Listed here are 9 crystals that contain oxygen with their effective electron mass and band gap. The values were calculated with PBEsol, using Quantum ESPRESSO. The crystal structures had previously been relaxed with r2SCAN. The mean atomic mass is not a calculated result but follows directly from the formula.

```
crystal,electron mass (mₑ),band gap (eV),mean atomic mass (u)
BaSn2PbO6 (P4/mmm),0.219,1.017,67.79
KSn2BiO6 (Fm-3m),0.272,1.195,58.15
Al3InO6 (Pm),0.341,1.726,29.18
In2SiGeO7 (Cm),0.299,2.462,40.21
BaSrHf2O6 (I-42m),0.589,3.920,67.79
SrHfO3 (I4/mcm),0.610,4.133,62.82
ZrHfSiGeO8 (I-4),2.534,4.286,41.54
ZrO2 (C2/m),2.316,4.370,41.07
Sr2CaMgC4O12 (Pm),1.968,4.501,23.98
```

No crystal in the table exceeds the effective electron mass of ZrHfSiGeO8, which is 2.534 mₑ, and none falls below that of BaSn2PbO6, which is 0.219 mₑ. There is a general tendency for the effective electron mass to be larger in crystals with a larger band gap. Compared with ZrHfSiGeO8, Sr2CaMgC4O12 has the larger band gap (4.501 eV against 4.286 eV) and yet the smaller effective electron mass (1.968 mₑ against 2.534 mₑ). Band gaps from PBEsol tend to fall below the measured ones.